Here we have calculated the lattice parameter a and elastic constant C11 for 9 crystals with the Heusler structure, using PBEsol as the method and VASP as the program, and collected the results in a table.

| crystal | a (Å) | C11 (GPa) |
|---|---|---|
| CsNa2Bi | 8.12 | 33.5 |
| CsNa2P | 7.52 | 46.2 |
| NaLi2Sb | 6.77 | 52.4 |
| CaCdPd2 | 6.65 | 86.8 |
| MnAu2Sn | 6.60 | 107.2 |
| LiGa2Co | 5.79 | 152.2 |
| Ni2CuSn | 5.90 | 170.3 |
| CuPd2Ge | 6.03 | 176.9 |
| HfRu2Sn | 6.37 | 377.8 |

Reading down the column, we find that the elastic constant C11 is highest for HfRu2Sn, at 377.8 GPa, and lowest for CsNa2Bi, at 33.5 GPa. In most cases, the crystal with the larger lattice parameter a of a pair is also the one whose elastic constant C11 is lower, so one property tends to fall as the other rises. An exception can be found in HfRu2Sn and LiGa2Co. With 6.37 Å, HfRu2Sn has a larger lattice parameter a than LiGa2Co with 5.79 Å, yet its elastic constant C11 (377.8 GPa) is higher than the elastic constant C11 of LiGa2Co (152.2 GPa). Among the crystals listed, 3 contain sodium. Their elastic constant C11 averages 44.0 GPa, compared with 178.5 GPa for the others.